Distance to the site's neighbours and change in volume per atom for a set of point defects in crystals that contain tellurium

This table holds calculated values for 9 point defects in crystals that contain tellurium. It gives their distance to the site's neighbours and change in volume per atom. SevenNet-l3i5 in SevenNet 0.13.0 was used.

| crystal | crystal structure | defect | mean distance to neighbours (Å) | change in volume (%) |
|---|---|---|---|---|
| Zn3Hg3TeSe5 | P3m1 | 6.67% Bi | 2.8701 | 0.4 |
| KLiTe | P4/nmm | Pb-doped, +1.5% biaxial strain in the (001) plane, cell of 24 atoms | 3.1515 | 4.6 |
| HgTe | zinc blende | 12.5% Bi | 2.8719 | 0.2 |
| Cd5Te4S | R3m | Tl-doped, cell of 30 atoms | 2.8697 | 1.1 |
| Cu3TeS3Cl | R3m | O-doped, +0.8% biaxial strain in the (0001) plane, cell of 32 atoms | 1.9850 | -2.6 |
| AlCuTe2 | I-42d | Mg-doped, cell of 32 atoms | 2.7649 | 1.1 |
| ZnHg4Te5 | R3m | As-doped, cell of 30 atoms | 2.6128 | -1.6 |
| MnHgTe2 | P-4m2 | Al-doped, cell of 32 atoms | 2.6702 | -1.3 |
| GaCuTe2 | R-3m | Co-doped, cell of 28 atoms | 2.6108 | -0.5 |

The change in volume per atom and the distance to the site's neighbours tend to rise together. A larger change in volume per atom mostly goes with a larger distance to the site's neighbours. The tendency does not hold for Mg-doped AlCuTe2 and HgTe with 12.5% Bi. The change in volume per atom of Mg-doped AlCuTe2 is larger (1.1 %, against 0.2 % for HgTe with 12.5% Bi). Its distance to the site's neighbours is smaller (2.7649 Å, against 2.8719 Å). The 3 crystals that contain copper have a mean distance to the site's neighbours of 2.4536 Å. The others have a mean of 2.8410 Å.